**Sheets that contain selenium compared by electron affinity, ionisation energy and band gap**

For 9 sheets that contain selenium we calculated the electron affinity, ionisation energy and band gap with HSE06, running VASP, and the results are summarised below. Before the calculations, the structures were relaxed using PBE+D3(BJ).

\begin{tabular}{lrrrr}
\hline
crystal & form & electron affinity (eV) & ionisation energy (eV) & band gap (eV) \\
\hline
ZrSe2 & 2 layers & 5.0 & 5.975 & 0.94 \\
Bi2Se3 & turned 180°, Se over Bi & 4.9 & 5.895 & 0.97 \\
TiSe2 & parallel, Se over Se & 5.4 & 6.488 & 1.12 \\
SnSe2 & 5 layers & 5.2 & 6.339 & 1.13 \\
Sb2Se3 & 4 layers & 4.1 & 5.360 & 1.24 \\
WSe2 & 3 layers & 3.7 & 5.251 & 1.59 \\
MoSe2 & turned 180°, Se over Mo & 3.8 & 5.471 & 1.64 \\
InSe & turned 180°, Se over Se & 4.2 & 6.188 & 1.98 \\
P2Se3 & 3 layers & 3.5 & 5.785 & 2.33 \\
\hline
\end{tabular}

Crystals with a larger band gap tend to have a smaller electron affinity. Compare TiSe2 and ZrSe2: 1.12 eV against 0.94 eV for the band gap, but 5.4 eV against 5.0 eV for the electron affinity, so the electron affinity of TiSe2 is larger despite its larger band gap. Of these crystals, P2Se3 has the largest band gap, at 2.33 eV, whilst ZrSe2 has the smallest band gap, at 0.94 eV.